# Crystals that contain phosphorus: elastic constant C12, Poisson's ratio, Young's modulus and transverse speed of sound

Here are calculated elastic constant C12, Poisson's ratio, Young's modulus and transverse speed of sound for 12 crystals that contain phosphorus. The calculations were done with GFN1-xTB in tblite.

| crystal | C12 (GPa) | Poisson's ratio | Young's modulus (GPa) | transverse speed of sound (km/s) |
|---|---|---|---|---|
| Al4GaAs4P (I-4) | 45.15 | 0.2973 | 79.93 | 2.8 |
| Al8As4P3N (R3m) | 50.31 | 0.3088 | 78.87 | 3.1 |
| Al2Ga5As6P (R3m) | 36.65 | 0.2734 | 73.66 | 2.5 |
| In5SbP4 (I-4) | 49.30 | 0.3547 | 55.15 | 2.0 |
| In4AsP2N (R3m) | 46.97 | 0.3794 | 43.52 | 1.8 |
| Ga3AsP2 (I-4m2) | 28.99 | 0.2708 | 89.74 | 2.9 |
| AlGa4As4P (R3m) | 39.07 | 0.2772 | 79.07 | 2.6 |
| Al6SbP5 (P3m1) | 70.21 | 0.3657 | 56.88 | 2.7 |
| Ga7As5P2 (R3m) | 38.56 | 0.2703 | 82.12 | 2.6 |
| AlGaIn2P4 (P3m1) | 49.82 | 0.3131 | 78.55 | 2.8 |
| Al4GaAsP4 (I-4) | 44.72 | 0.2768 | 93.07 | 3.5 |
| Ga5SbAs3P (R3m) | 45.57 | 0.3066 | 67.91 | 2.3 |

As a rule, the higher the elastic constant C12, the higher the Poisson's ratio, although the trend is not strict. Al8As4P3N does not fit the trend. Compared with In4AsP2N, its elastic constant C12 is higher (50.31 GPa against 46.97 GPa), while its Poisson's ratio is lower (0.3088 against 0.3794).